## Calculated electron affinity and band gap of films with (10-10) faces

I ran PBEsol calculations in GPAW for 11 films with (10-10) faces, and the table below gives the electron affinity and band gap that came out of them. For the structures, I took the ones previously relaxed with r2SCAN.

| crystal | crystal structure | film | electron affinity (eV) | band gap (eV) |
|---|---|---|---|---|
| ZnO(10-10) | wurtzite | 11.4 Å | 4.96 | 0.862 |
| Cd3TeSe2(10-10) | P6_3mc | 7.6 Å | 4.29 | 1.132 |
| KAlMo2O8(10-10) | P-3m1 | 4.9 Å | 5.87 | 0.404 |
| BN(10-10) | wurtzite | 11.0 Å | 2.56 | 3.771 |
| MgCd5SeS5(10-10) | P31m | 18.6 Å | 4.57 | 1.550 |
| KBiS2(10-10) | R-3m | 7.2 Å | 4.24 | 0.163 |
| SiC(10-10) | wurtzite | 16.0 Å, H-capped | 2.29 | 2.475 |
| CsCdBr3(10-10) | P6_3/mmc | 13.2 Å | 2.81 | 3.006 |
| ZnHgS2(10-10) | P6_3mc | 10.2 Å | 4.84 | 0.731 |
| HgSe(10-10) | P3_121 | 13.5 Å | 4.70 | 1.095 |
| ZnSe(10-10) | wurtzite | 3.5 Å | 3.23 | 2.506 |

Of all the crystals in the table, BN(10-10) has the largest band gap, at 3.771 eV, while KBiS2(10-10) has the smallest, at 0.163 eV. The electron affinity and the band gap broadly run against each other here, so that a larger electron affinity usually comes with a smaller band gap. An example that does not follow the pattern is ZnO(10-10), whose electron affinity of 4.96 eV exceeds the 4.24 eV of KBiS2(10-10), while the band gap of ZnO(10-10) (0.862 eV) is larger than that of KBiS2(10-10) (0.163 eV). If you separate out the 3 crystals that contain sulfur, their mean band gap is 0.815 eV, against 1.906 eV for the remaining ones.